Volume per atom, lattice parameter c and formation energy of crystals of space group Cmmm that contain nitrogen: calculated values

For 8 crystals of space group Cmmm that contain nitrogen, the volume per atom, lattice parameter c and formation energy were computed with PBE in the unnamed plane-wave code, and the results appear in the table.

```
crystal    volume per atom (Å³)  c (Å)  formation energy (eV/atom)
YIn3N4                    13.48  3.400                      -0.172
Hf4CN3                    11.98  3.236                      -1.536
YGa3N4                    11.11  3.219                      -0.308
YAl3N4                    10.15  3.082                      -1.078
LaSc3N4                   13.32  3.336                      -1.553
Zr2Hf2CN3                 12.17  3.252                      -1.556
ZrMo3N4                   10.59  3.375                      -0.466
ZrTi3N4                   10.26  3.076                      -1.673
```

Crystals with a larger volume per atom mostly had a larger lattice parameter c as well. Not every pair followed this tendency. Hf4CN3 had the larger volume per atom (11.98 Å³ against 10.59 Å³ for ZrMo3N4), yet its lattice parameter c was smaller: 3.236 Å against 3.375 Å. Where only one element changed, moving down its group, the lattice parameter c went up steadily: YAl3N4 3.082 Å, YGa3N4 3.219 Å, YIn3N4 3.400 Å.

Because PBE usually overestimates volumes slightly, the densities it gives are usually a little low.